Calculations with PBEsol, carried out in Quantum ESPRESSO 7.5, provide the mean nearest-neighbour distance, surface energy and work function of the 10 films with (10-10) faces listed in the table below.

| crystal | crystal structure | film | mean nearest-neighbour distance (Å) | surface energy (J/m²) | work function (eV) |
|---|---|---|---|---|---|
| CaHgSb(10-10) | P-62m | 20.7 Å | 3.03 | 0.4 | 3.32 |
| TiSe(10-10) | NiAs type | 5.8 Å | 2.53 | 0.8 | 3.91 |
| TiS(10-10) | NiAs type | 8.3 Å | 2.38 | 1.4 | 3.95 |
| VInC2(10-10) | P6_3mc | 14.8 Å | 1.94 | 1.7 | 4.90 |
| TiMoN2(10-10) | P-3m1 | 7.4 Å | 2.07 | 2.3 | 4.32 |
| Ti2Ga(10-10) | P6_3/mmc | 7.7 Å | 2.57 | 2.3 | 3.93 |
| TaW2N3(10-10) | P-62m | 4.3 Å | 2.08 | 2.6 | 4.40 |
| NbN(10-10) | NiAs type | 10.2 Å | 2.15 | 2.6 | 3.78 |
| NiRu(10-10) | R-3m | 4.5 Å | 2.44 | 2.9 | 4.85 |
| Zr2CN(10-10) | R-3m | 4.7 Å | 2.11 | 3.4 | 4.13 |

The work function ranges from 3.32 eV for CaHgSb(10-10) to 4.90 eV for VInC2(10-10). A tendency can be observed for the mean nearest-neighbour distance to be smaller in crystals whose work function is larger, though not without exceptions.

The tendency does not hold for NiRu(10-10) and Zr2CN(10-10). The work function is 4.85 eV for NiRu(10-10) and 4.13 eV for Zr2CN(10-10), but the mean nearest-neighbour distance of NiRu(10-10), 2.44 Å, is larger than the 2.11 Å of Zr2CN(10-10). VInC2(10-10) and NiRu(10-10) have nearly the same work function (4.90 eV and 4.85 eV), yet their mean nearest-neighbour distance differs clearly (1.94 Å against 2.44 Å).